## Computed density of states near the Fermi level and distance to the site's neighbours of selected point defects in crystals that contain aluminium

This table gives the density of states near the Fermi level and distance to the site's neighbours of 8 point defects in crystals that contain aluminium, as obtained from PBEsol calculations carried out in the unnamed plane-wave code.

| crystal | crystal structure | defect | DOS within 0.4 eV of the Fermi level (states/eV per atom) | mean distance to neighbours (Å) |
|---|---|---|---|---|
| AlCu | C2/m | 10% Hg | 0.23 | 2.74 |
| AlRu | CsCl type | Cu-doped, cell of 32 atoms | 0.81 | 2.55 |
| TiAlCu2 | Heusler | Ag-doped, cell of 32 atoms | 0.46 | 2.66 |
| La2Al3In | Pmm2 | Hg-doped, cell of 24 atoms | 0.59 | 2.71 |
| Al2Cu | I4/mcm | 12.5% V | 0.42 | 2.56 |
| BaAl4 | I4/mmm | 2.08% Si | 0.29 | 2.62 |
| Ti2AlC | P6_3/mmc | N-doped, cell of 32 atoms | 0.39 | 2.07 |
| MnAlGe | P4/nmm | Sb-doped, cell of 24 atoms | 0.58 | 2.72 |

Among the crystals in the table, AlCu with 10% Hg has the largest distance to the site's neighbours (2.74 Å) and N-doped Ti2AlC has the smallest distance to the site's neighbours (2.07 Å). We find no clear connection between the distance to the site's neighbours and the density of states near the Fermi level for these crystals.